Table of crystals that contain lead with density, minimum direct gap, volume per atom and formation energy

Here we collect density, minimum direct gap, volume per atom and formation energy of 16 crystals that contain lead, each value calculated with r2SCAN using the unnamed code.

| crystal | density (g/cm³) | minimum direct gap (eV) | volume per atom (Å³) | formation energy (eV/atom) |
|---|---|---|---|---|
| SnPbTeS (R3m) | 6.77 | 0.521 | 29.8 | −0.4456 |
| PbS2 (Fd-3m) | 5.68 | 0.580 | 26.4 | −0.1009 |
| Pb3SeS2 (P-3m1) | 7.68 | 0.679 | 27.6 | −0.6859 |
| HgPbS2 (P-4m2) | 6.40 | 1.231 | 30.6 | −0.3037 |
| Cd2PbSe2S (P-3m1) | 7.17 | 1.389 | 24.0 | −0.6734 |
| ZnPbTeSe (R3m) | 5.87 | 1.612 | 33.9 | −0.4857 |
| ZrTi2Pb3O9 (P4/mmm) | 8.13 | 1.964 | 13.0 | −2.5504 |
| Ba2TiPbO6 (Fm-3m) | 7.35 | 2.000 | 14.1 | −2.6599 |
| Cs2PbO3 (Cmcm) | 6.37 | 2.060 | 22.6 | −1.3590 |
| BaTa2Al2Pb3O12 (I4mm) | 9.16 | 2.097 | 12.4 | −2.6352 |
| Ba2Ti3PbO9 (P-3m1) | 6.78 | 2.457 | 12.6 | −3.1085 |
| Li2PbO2 (P2_12_12_1) | 6.25 | 2.472 | 13.4 | −1.6107 |
| NbInPb2O6 (Amm2) | 8.21 | 3.375 | 14.5 | −1.9966 |
| HfAl2PbO6 (P4/mmm) | 8.78 | 3.509 | 10.1 | −2.7309 |
| SrZr2PbO6 (Pmm2) | 6.57 | 3.920 | 14.5 | −3.1321 |
| BaZr2PbO6 (I-42m) | 7.14 | 3.921 | 14.5 | −3.1427 |

The minimum direct gap and the formation energy tend to move in opposite directions: a larger minimum direct gap usually comes with a lower formation energy. Not every pair follows the pattern. For Li2PbO2 and Ba2TiPbO6, the minimum direct gaps are 2.472 eV and 2.000 eV, so Li2PbO2 has the larger minimum direct gap, yet the formation energies are −1.6107 eV/atom and −2.6599 eV/atom, and the formation energy of Li2PbO2 is the higher one. We split the table: 10 crystals contain oxygen and average −2.4926 eV/atom for the formation energy, the remaining ones −0.4492 eV/atom. Among these crystals, PbS2 shows the highest formation energy (−0.1009 eV/atom), while BaZr2PbO6 shows the lowest (−3.1427 eV/atom). The minimum direct gap hardly separates Cs2PbO3 (2.060 eV) from BaTa2Al2Pb3O12 (2.097 eV). The formation energy does, with −1.3590 eV/atom against −2.6352 eV/atom.